This table holds the formation energy, transverse speed of sound and Poisson's ratio that I calculated for 9 crystals that contain hafnium. The calculations were done with SevenNet-l3i5 in SevenNet.

```json
[
  {"crystal": "HfCrN2 (P-6)", "formation energy (eV/atom)": -0.94, "transverse speed of sound (km/s)": 2.171, "Poisson's ratio": 0.3972},
  {"crystal": "HfVNiPt5Si8 (Pm)", "formation energy (eV/atom)": -0.62, "transverse speed of sound (km/s)": 1.942, "Poisson's ratio": 0.3878},
  {"crystal": "HfCrN2 (P4/mmm)", "formation energy (eV/atom)": -1.09, "transverse speed of sound (km/s)": 2.701, "Poisson's ratio": 0.3605},
  {"crystal": "HfSiC2 (P6_3mc)", "formation energy (eV/atom)": -0.04, "transverse speed of sound (km/s)": 2.754, "Poisson's ratio": 0.3528},
  {"crystal": "HfWCN (P3m1)", "formation energy (eV/atom)": -0.70, "transverse speed of sound (km/s)": 2.690, "Poisson's ratio": 0.3493},
  {"crystal": "ZrHfVN3 (P3m1)", "formation energy (eV/atom)": -1.47, "transverse speed of sound (km/s)": 3.206, "Poisson's ratio": 0.3162},
  {"crystal": "Zr3HfNbN5 (Imm2)", "formation energy (eV/atom)": -1.58, "transverse speed of sound (km/s)": 3.602, "Poisson's ratio": 0.3152},
  {"crystal": "Hf5Al2C3 (R-3m)", "formation energy (eV/atom)": -0.79, "transverse speed of sound (km/s)": 2.686, "Poisson's ratio": 0.2785},
  {"crystal": "BaCaHf2O6 (P4/mmm)", "formation energy (eV/atom)": -3.31, "transverse speed of sound (km/s)": 3.474, "Poisson's ratio": 0.2699}
]
```

As a rule, the transverse speed of sound is lower where the formation energy is higher, though not in every case. HfSiC2 and HfCrN2 (P-6) are an exception. HfSiC2 has the higher formation energy (-0.04 eV/atom against -0.94 eV/atom). Yet its transverse speed of sound is higher, at 2.754 km/s against 2.171 km/s.

I note that calculations like these cannot tell which of the crystals can be made. Some of them exist only on paper.